Values of lattice parameter c, volume per atom and lattice parameter b were computed with HSE06 in VASP for 9 crystals of space group P222_1. They are listed below.

\begin{tabular}{lrrr}
\hline
crystal & c (Å) & volume per atom (Å³) & b (Å) \\
\hline
CaMgPb2P4 & 6.1792 & 28.5 & 11.829 \\
GeSnS4 & 5.8135 & 26.9 & 9.491 \\
ScInAu2S4 & 5.6655 & 24.8 & 11.998 \\
ScInAg2S4 & 5.8506 & 24.6 & 11.457 \\
Li2ScInS4 & 5.6997 & 22.9 & 11.253 \\
Sc2CuAgS4 & 5.5828 & 22.7 & 11.610 \\
AlGaCu2Se4 & 5.6379 & 22.0 & 11.057 \\
AlGaAg2S4 & 5.7529 & 21.5 & 10.410 \\
ScInCu2S4 & 5.5139 & 21.4 & 11.236 \\
\hline
\end{tabular}

A larger lattice parameter c usually goes together with a larger volume per atom in this table. One exception is AlGaAg2S4. Its lattice parameter c is larger than that of ScInAu2S4 (5.7529 Å against 5.6655 Å), but its volume per atom, 21.5 Å³, is smaller than that of ScInAu2S4, 24.8 Å³. CaMgPb2P4 has the largest volume per atom (28.5 Å³) and ScInCu2S4 the smallest (21.4 Å³).